The shear modulus, density and volume per atom of crystals of space group Pmm2

For 12 crystals of space group Pmm2 we compute the shear modulus, density and volume per atom with SevenNet-l3i5, using SevenNet, and collect the results in the table below.

| crystal | shear modulus (GPa) | density (g/cm³) | volume per atom (Å³) |
|---|---|---|---|
| Pt4PbBi2Sb | 26 | 13.8 | 23.015 |
| NiRu11 | 84 | 11.7 | 13.791 |
| BaSn2PbO6 | 77 | 7.8 | 14.521 |
| ZnBe2CdTeSe3 | 24 | 5.0 | 23.209 |
| Zn2Be2TeSe3 | 29 | 4.9 | 21.947 |
| BaZr2SnO6 | 52 | 5.8 | 15.354 |
| TiVN2 | 138 | 5.7 | 9.230 |
| InCuAg2 | 14 | 9.3 | 17.525 |
| Hf3Ta3Sb2 | 51 | 13.6 | 20.193 |
| KLaHf2O6 | 76 | 7.4 | 14.144 |
| In2Ni6BiSb | 22 | 9.3 | 16.276 |
| Cs2TaNbO6 | 31 | 5.6 | 18.844 |

A larger volume per atom tends to go with a lower shear modulus in this table. Compare Pt4PbBi2Sb with InCuAg2. The volume per atom of Pt4PbBi2Sb is larger (23.015 Å³ against 17.525 Å³), while its shear modulus is higher (26 GPa against 14 GPa). Zn2Be2TeSe3 and In2Ni6BiSb form a further exception. Zn2Be2TeSe3 has the larger volume per atom (21.947 Å³ against 16.276 Å³), but its shear modulus of 29 GPa is higher than the 22 GPa of In2Ni6BiSb.

Calculations of this kind do not show whether all of these crystals can be made. Some of them exist only on paper.